Calculated band gap, maximum zone-centre phonon frequency without LO shift and bulk modulus for crystals that contain scandium

Below are band gap, maximum zone-centre phonon frequency without LO shift and bulk modulus of 8 crystals that contain scandium. All values were calculated in VASP 6.6.1 with LDA.

| crystal | structure | band gap (eV) | max. phonon at Γ, no LO shift (cm⁻¹) | bulk modulus (GPa) |
|---|---|---|---|---|
| ScAlO3 | R32 | 4.3 | 692.10 | 225.6 |
| ScInO3 | R3c | 3.0 | 642.72 | 189.4 |
| La2ScAlO6 | P4/mmm | 2.8 | 778.35 | 200.7 |
| Sc2Al3GaN6 | P3m1 | 0.9 | 778.55 | 251.2 |
| YScGaN3 | P3m1 | 0.7 | 624.98 | 208.7 |
| ScN | P6_3/mmc | 0.2 | 520.07 | 182.9 |
| CsSc3Au2Te6 | C2/m | 0.0 | 245.02 | 40.1 |
| ScS | rock salt | 0.0 | 337.97 | 118.9 |

In most cases a crystal with a larger band gap also has a higher maximum zone-centre phonon frequency without LO shift. Compared with Sc2Al3GaN6, ScAlO3 has the larger band gap (4.3 eV against 0.9 eV), yet its maximum zone-centre phonon frequency without LO shift of 692.10 cm⁻¹ is lower than the 778.55 cm⁻¹ of Sc2Al3GaN6.